**Computed defect formation energy and maximum shift of a host atom for copper interstitials**

Here are 12 copper interstitials, each with its defect formation energy and maximum shift of a host atom as calculated using SevenNet-l3i5 in SevenNet.

```
crystal,crystal structure,defect,defect formation energy (eV),max. shift of a host atom (Å)
SiGe5N8,Pm,"Cu interstitial, cell of 29 atoms",2.07,0.403
Si4SnC5,R3m,"Cu interstitial, cell of 41 atoms",3.09,0.106
Ba3HfTi2O9,Cmm2,"Cu interstitial, cell of 31 atoms",4.50,0.543
ZrHfTi2O8,I-4,"Cu interstitial, cell of 25 atoms",3.79,0.265
GaF3,R-3c,"Cu interstitial, cell of 33 atoms",2.65,0.116
K2O,antifluorite,"Cu interstitial, cell of 49 atoms",2.28,1.885
Si2N2O,Cmc2_1,"Cu interstitial, cell of 31 atoms",2.81,0.158
YNbO4,P2/c,"Cu interstitial, cell of 25 atoms",3.54,0.138
CaCN2,R-3m,"Cu interstitial, cell of 53 atoms",1.90,0.150
MgPbTeSe,R3m,"Cu interstitial, cell of 29 atoms",0.43,0.176
In2SiGeO7,Cm,"Cu interstitial, cell of 34 atoms",2.39,0.765
LaOF,R-3m,"Cu interstitial, cell of 25 atoms",4.10,0.133
```

Plotting the defect formation energy against the maximum shift of a host atom for these crystals would give a scatter with no clear trend. These energies are for neutral defects, with atoms exchanged against the pure elements.